The table below collects the minimum direct gaps for 8 crystals that contain aluminium, computed with rVV10 in Quantum ESPRESSO. For the structures, we used ones already relaxed with r2SCAN, a separate method from the one used here. As for the mean atomic mass, that's read straight off the formula rather than computed.

```
crystal    structure  minimum direct gap (eV)  mean atomic mass (u)
AlGaB2N4          Cm                     4.07                    22
Sc3AlN4         R-3m                     1.50                    27
Al2GaN3       P4/nmm                     2.39                    28
ZnAlNO        Pmc2_1                     2.35                    31
Al4SbAsP2      I-42m                     1.11                    46
AlGaIn2N4         Pm                     0.58                    48
Al5Ga3As8         Cm                     0.95                    59
AlIn5P6           Cm                     0.81                    66
```

If we look down the minimum direct gap column, AlGaB2N4 has the largest minimum direct gap, 4.07 eV, while AlGaIn2N4 has the smallest minimum direct gap, 0.58 eV. Broadly, crystals with a larger minimum direct gap have a lower mean atomic mass, though not every pair follows this.

Take Al2GaN3 and Sc3AlN4, though. The minimum direct gap of Al2GaN3 is larger, 2.39 eV to 1.50 eV, but its mean atomic mass, at 28 u, is higher than the 27 u of Sc3AlN4. Here's one grouping: 5 crystals that contain nitrogen, with a mean minimum direct gap of 2.18 eV, and the others, with a mean of 0.96 eV.